For 6 crystals of space group P-3m1, the effective hole mass, effective electron mass, elastic constant C12 and shear modulus given here were calculated with r2SCAN+rVV10, using VASP.

| crystal | hole mass (mₑ) | electron mass (mₑ) | C12 (GPa) | shear modulus (GPa) |
|---|---|---|---|---|
| GeH | 0.134 | 0.074 | 27.6 | 20 |
| CdH2O2 | 1.137 | 0.328 | 61.0 | 27 |
| NiH2O2 | 1.261 | 1.557 | 80.7 | 48 |
| CaH2O2 | 1.274 | 0.483 | 37.6 | 26 |
| MgH2O2 | 1.313 | 0.447 | 51.9 | 48 |
| HfTiS4 | 2.573 | 1.062 | 31.3 | 29 |

For most pairs of crystals in the table, the one with the higher elastic constant C12 also has the higher shear modulus. One departure from this pattern concerns CdH2O2 and MgH2O2. The elastic constant C12 of CdH2O2 is higher (61.0 GPa against 51.9 GPa), while its shear modulus is lower (27 GPa against 48 GPa).